**A table of crystals of three elements with their mean nearest-neighbour distance, maximum zone-centre phonon frequency without LO shift and minimum optical phonon frequency**

For this exercise, the mean nearest-neighbour distance, maximum zone-centre phonon frequency without LO shift and minimum optical phonon frequency of 11 crystals of three elements were calculated with PBE, using VASP 6.6.1, and collected in the table below.

| crystal | structure | mean nearest-neighbour distance (Å) | max. phonon at Γ, no LO shift (cm⁻¹) | min. optical phonon at Γ (cm⁻¹) |
|---|---|---|---|---|
| GaAlN2 | Pm | 1.918 | 781.41 | 117.1 |
| SiPbC2 | P3m1 | 2.025 | 775.47 | 137.1 |
| Mg4ZnO5 | I4/m | 2.114 | 512.15 | 184.5 |
| TaRuC2 | P4/mmm | 2.199 | 552.30 | -117.8 |
| CoCuSi2 | Pmn2_1 | 2.294 | 382.25 | 125.7 |
| Ni4BiAs3 | Pmm2 | 2.459 | 270.32 | -30.4 |
| Y2TeS2 | I4_1md | 2.689 | 314.27 | -40.8 |
| Nb3ZnNi | I4mm | 2.720 | 245.61 | 98.8 |
| KNbSe2 | P6_3/mmc | 2.795 | 296.16 | 37.1 |
| LiSc2Pt | Heusler | 2.862 | 373.19 | 133.6 |
| AuHg2Bi | F-43m | 3.177 | 62.13 | 39.9 |

- At one end of the range stood AuHg2Bi, with a mean nearest-neighbour distance of 3.177 Å, the largest mean nearest-neighbour distance in the table. At the other end stood GaAlN2, with 1.918 Å.
- The table showed a tendency for the mean nearest-neighbour distance to be smaller in crystals whose maximum zone-centre phonon frequency without LO shift was higher.
- This did not hold for LiSc2Pt and Ni4BiAs3. Although the maximum zone-centre phonon frequency without LO shift was higher for LiSc2Pt (373.19 cm⁻¹) than for Ni4BiAs3 (270.32 cm⁻¹), the mean nearest-neighbour distance of LiSc2Pt (2.862 Å) was larger than that of Ni4BiAs3 (2.459 Å).

In the table of phonon frequencies, a negative value stood for an imaginary frequency, which meant that the structure was not stable in this form.